**Calculated minimum direct gaps of crystals that contain potassium**

The minimum direct gaps given here for 11 crystals that contain potassium come from WC calculations in FLEUR MaX-R8.1. Geometries come from a prior relaxation with r2SCAN. The mean atomic mass is not calculated but follows from the formula.

```
crystal           mean atomic mass (u)  minimum direct gap (eV)
KSnSb (P6_3mc)                   93.19                    0.394
K2Cu2TeSe (P4mm)                 68.64                    0.410
K3Sb (P6_3/mmc)                  59.76                    0.434
KSnAs (P6_3mc)                   77.58                    0.459
K2TaBiO6 (Fm-3m)                 56.41                    0.752
K3Sb (Fm-3m)                     59.76                    0.765
KGeI3 (R3m)                      98.49                    1.018
K3LiO2 (Pn-3m)                   26.04                    1.601
K2TaNbO6 (Fm-3m)                 44.80                    1.793
K2CdCl4 (I4/mmm)                 47.49                    3.459
CsKF2 (P4/mmm)                   52.50                    5.248
```

Crystals with a higher mean atomic mass mostly have a smaller minimum direct gap. The tendency fails for KGeI3 compared with K3Sb (P6_3/mmc): mean atomic mass 98.49 u against 59.76 u, yet minimum direct gap 1.018 eV against 0.434 eV, so its minimum direct gap is larger despite its higher mean atomic mass. CsKF2 has the largest minimum direct gap in the table (5.248 eV), KSnSb the smallest minimum direct gap (0.394 eV).